For 9 crystals that contain hydrogen, the table gives band gaps as calculated with r2SCAN+D3(BJ) in GPAW. All structures come from an earlier relaxation with PBEsol, a different method. The mean atomic mass needs no calculation of the crystal, since the formula fixes it.

| crystal | structure | band gap (eV) | mean atomic mass (u) |
|---|---|---|---|
| BaAlSiH | P3m1 | 0.9 | 48.35 |
| RbInH4 | I-4m2 | 3.9 | 34.05 |
| Li2HClO | Pnma | 5.8 | 13.27 |
| Ba3Al3SiGe2H3 | R3 | 0.9 | 55.78 |
| BaAlGeH | P3m1 | 1.0 | 59.49 |
| NaBH4 | Cmcm | 7.2 | 6.31 |
| Cs2HF | R-3m | 3.8 | 71.46 |
| Ba3Al3Si2GeH3 | R3 | 0.9 | 52.06 |
| RbAlH4 | I-4m2 | 4.4 | 19.41 |

In most cases, the mean atomic mass is lower where the band gap is larger. Against the trend, the mean atomic mass of Cs2HF (71.46 u) is higher than that of BaAlSiH (48.35 u), even though the band gap of Cs2HF is larger, 3.8 eV against 0.9 eV. Taking the 4 crystals that contain barium as one group, their mean band gap is 0.9 eV, against 5.0 eV for the rest.